# Calculated energy above the bulk, layer spacing and mean nearest-neighbour distance for sheets that contain zirconium

This entry lists 17 sheets that contain zirconium together with their energy above the bulk, layer spacing and mean nearest-neighbour distance, which I obtained from MACE-MPA-0+D3(BJ) calculations in MACE 0.3.16.

| crystal | form | energy above the bulk (J/m²) | layer spacing (Å) | mean nearest-neighbour distance (Å) |
|---|---|---|---|---|
| ZrHf2TiBr4N4 | 2 layers | 0.22 | 8.561 | 2.2796 |
| Zr2HfTiS8 | 2 layers | 0.36 | 7.475 | 2.4385 |
| ZrTe5 | 2 layers | 0.42 | 7.184 | 2.8885 |
| ZrAsBr | 3 layers | 0.56 | 6.176 | 2.6941 |
| ZrTiP2Cl2 | 2 layers | 0.33 | 6.113 | 2.4956 |
| ZrSe2 | 2 layers | 0.44 | 6.061 | 2.6935 |
| ZrHf4Se10 | 2 layers | 0.47 | 6.061 | 2.6693 |
| ZrHf2Se6 | 2 layers | 0.46 | 6.058 | 2.6694 |
| Zr3HfSe8 | 2 layers | 0.44 | 6.056 | 2.6782 |
| Zr2Se3S | 2 layers | 0.44 | 6.010 | 2.6243 |
| ZrSeS | 3 layers | 0.45 | 5.935 | 2.6047 |
| Zr3Se2S4 | 2 layers | 0.42 | 5.860 | 2.5815 |
| ZrHf2Se2S4 | 2 layers | 0.44 | 5.801 | 2.5663 |
| ZrS2 | 4 layers | 0.42 | 5.788 | 2.5617 |
| Zr2Hf3S10 | 2 layers | 0.39 | 5.695 | 2.5394 |
| ZrHf2S6 | 2 layers | 0.39 | 5.688 | 2.5391 |
| ZrSn2S6 | 2 layers | 0.40 | 5.574 | 2.5652 |

In this set the energy above the bulk is lowest for ZrHf2TiBr4N4 (0.22 J/m²) and highest for ZrAsBr (0.56 J/m²). Crystals with a higher energy above the bulk mostly have a larger mean nearest-neighbour distance as well, though not without exceptions. ZrSeS does not fit this: its energy above the bulk is higher than that of ZrTe5 (0.45 J/m² against 0.42 J/m²), yet its mean nearest-neighbour distance is smaller (2.6047 Å against 2.8885 Å).